Basal-plane lattice thermal conductivity at 300 K, Poisson's ratio and transverse speed of sound across crystals of space group P3m1

Values for basal-plane lattice thermal conductivity at 300 K, Poisson's ratio and transverse speed of sound of 7 crystals of space group P3m1 come from PET-OMAD-S calculations run in UPET 0.3.1.

| crystal | basal-plane lattice thermal conductivity at 300 K (W/(m K)) | Poisson's ratio | transverse speed of sound (km/s) |
|---|---|---|---|
| Cd2HgS3 | 3 | 0.3795 | 1.65 |
| InCuSe2 | 4 | 0.3502 | 1.79 |
| Mg2Zn2TeS3 | 6 | 0.3365 | 2.37 |
| Zn6Te3Se2S | 8 | 0.3032 | 2.16 |
| Ga2In4As3P3 | 14 | 0.2929 | 2.41 |
| AlIn2P3 | 32 | 0.2964 | 2.85 |
| Si7Ge5 | 45 | 0.2540 | 3.54 |

- The highest transverse speed of sound belongs to Si7Ge5 (3.54 km/s) and the lowest to Cd2HgS3 (1.65 km/s).
- Crystals with a higher transverse speed of sound mostly have a higher basal-plane lattice thermal conductivity at 300 K too.
- Mg2Zn2TeS3 and Zn6Te3Se2S go against this: Mg2Zn2TeS3 has the higher transverse speed of sound (2.37 km/s vs 2.16 km/s), yet its basal-plane lattice thermal conductivity at 300 K is lower (6 W/(m K) vs 8 W/(m K)).
- Split the table: the 3 crystals that contain sulfur average 2.06 km/s in transverse speed of sound, the others 2.65 km/s.